# How films that contain sodium compare in surface energy and mean nearest-neighbour distance

For 16 films that contain sodium, we calculated the surface energy and mean nearest-neighbour distance. The calculations used PBE and were carried out in the unnamed plane-wave code.

| crystal | crystal structure | film | surface energy (J/m²) | mean nearest-neighbour distance (Å) |
|---|---|---|---|---|
| NaLaO2(110) | I4_1/amd | 5.1 Å | 1.231 | 2.2664 |
| Na2CdPb(110) | F-43m | 5.3 Å | 0.278 | 3.1082 |
| NaY2ScS4(010) | C2/m | 9.7 Å | 0.927 | 2.6312 |
| Na2Zn(101) | I4/mcm | 6.7 Å | 0.290 | 2.9152 |
| NaNdS2(11-20) | R-3m | 4.1 Å | 0.604 | 2.6582 |
| NaCr2S4(110) | P2/m | 6.0 Å | 0.401 | 2.3357 |
| NaNbO3(10-11) | R-3 | 4.5 Å | 0.530 | 1.9385 |
| Na6BiSb(11-20) | P-6m2 | 5.4 Å | 0.265 | 3.1020 |
| NaFeF3(110) | Cmcm | 12.1 Å | 0.429 | 2.0730 |
| NaBiS2(11-20) | R-3m | 12.2 Å | 0.395 | 2.6757 |
| Na3ScCl6(010) | P2_1/c | 3.6 Å | 0.329 | 2.4967 |
| Na2Au(100) | I4/mcm | 11.1 Å | 0.367 | 2.9467 |
| Na6ZnSn2(010) | C2/m | 11.0 Å | 0.347 | 2.9597 |
| Na2FeCoF6(110) | C2/m | 8.9 Å | 0.467 | 2.0406 |
| NaGe2N3(110) | Cmc2_1 | 15.1 Å | 1.034 | 1.9190 |
| Na2CoRuO4(010) | C2/m | 4.5 Å | 0.989 | 2.0306 |

In most cases, the crystals with the higher surface energy show the smaller mean nearest-neighbour distance. Compare NaLaO2(110) with NaNbO3(10-11). The surface energy is 1.231 J/m² for NaLaO2(110) and 0.530 J/m² for NaNbO3(10-11). The mean nearest-neighbour distance is 2.2664 Å for NaLaO2(110) and 1.9385 Å for NaNbO3(10-11). So NaLaO2(110) has the higher surface energy but the larger mean nearest-neighbour distance. Of all the crystals here, NaLaO2(110) has the highest surface energy, at 1.231 J/m². Na6BiSb(11-20) has the lowest, at 0.265 J/m².